### Table of Poisson's ratio, maximum zone-centre phonon frequency without LO shift and density for crystals of space group C2

Below you find the Poisson's ratio, maximum zone-centre phonon frequency without LO shift and density of 7 crystals of space group C2. None of these values were measured. They were calculated with SevenNet-l3i5 in SevenNet.

<table>
<tr><th>crystal</th><th>Poisson's ratio</th><th>max. phonon at Γ, no LO shift (cm⁻¹)</th><th>density (g/cm³)</th></tr>
<tr><td>In2CdTe2Se2</td><td>0.269</td><td>180.73</td><td>5.26</td></tr>
<tr><td>In2Cu2SeS3</td><td>0.352</td><td>294.17</td><td>4.89</td></tr>
<tr><td>HfSn3Se2S6</td><td>0.268</td><td>299.00</td><td>4.88</td></tr>
<tr><td>Si5Ge6Sn</td><td>0.296</td><td>347.93</td><td>4.19</td></tr>
<tr><td>TiNbSi3Ge</td><td>0.281</td><td>419.35</td><td>5.53</td></tr>
<tr><td>Mg2SiSnN4</td><td>0.277</td><td>779.54</td><td>4.17</td></tr>
<tr><td>Au2AsPO8</td><td>0.276</td><td>952.22</td><td>5.47</td></tr>
</table>

Does the density depend on the Poisson's ratio here? The table gives no clear sign of it. Look at Mg2SiSnN4 and Au2AsPO8. They nearly share the same Poisson's ratio: 0.277 against 0.276. But the density of Mg2SiSnN4 is 4.17 g/cm³, while that of Au2AsPO8 is 5.47 g/cm³.